For 8 crystals that contain carbon we ran rev-vdW-DF2 calculations in CP2K. The table shows the resulting elastic constant C33, mean nearest-neighbour distance, elastic constant C12 and minimum direct gap.

```
crystal,structure,C33 (GPa),mean nearest-neighbour distance (Å),C12 (GPa),minimum direct gap (eV)
SrAs2C,R-3m,48.03,2.1328,23,0.70
GeC3,P-4m2,590.52,1.7322,32,1.48
LiCSN,R3m,66.80,1.4849,12,4.73
SiPbC2,P-6m2,23.53,1.9935,208,0.46
SiSnC2,P-6m2,25.48,1.9533,206,0.63
SnC3,P-4m2,454.64,1.8181,47,0.60
SiC3,P-4m2,663.24,1.6969,19,1.99
SrP2C,R-3m,58.13,2.0154,25,0.93
```

If you compare pairs of crystals, the one with the larger mean nearest-neighbour distance mostly has the lower elastic constant C33. An example that breaks the pattern: SrAs2C (mean nearest-neighbour distance 2.1328 Å, elastic constant C33 48.03 GPa) and SiPbC2 (mean nearest-neighbour distance 1.9935 Å, elastic constant C33 23.53 GPa). Although the mean nearest-neighbour distance of SrAs2C is larger, its elastic constant C33 is higher. The elastic constant C33 ranges from 23.53 GPa for SiPbC2 up to 663.24 GPa for SiC3.